Listed below are the density and volume per atom of 12 crystals with the hcp structure. All values were calculated at the revPBE level, with the unnamed code used throughout.

| crystal | density (g/cm³) | volume per atom (Å³) |
|---|---|---|
| V | 6.00 | 14.11 |
| Si | 3.21 | 14.52 |
| Ir | 21.71 | 14.70 |
| Ti | 4.47 | 17.79 |
| Ge | 6.12 | 19.72 |
| Li | 0.55 | 21.14 |
| Hf | 12.91 | 22.95 |
| Sn | 6.96 | 28.32 |
| In | 6.66 | 28.64 |
| Bi | 10.75 | 32.27 |
| Tl | 10.26 | 33.09 |
| Rb | 1.43 | 99.51 |

Within this table, the volume per atom shows no recognisable trend with the density. Density is obtained as the mean atomic mass divided by the volume per atom. With the mass in u and the volume in Å³, the quotient is multiplied by 1.6605 to give g/cm³. Slightly too large volumes, and hence slightly too low densities, are usually obtained with revPBE.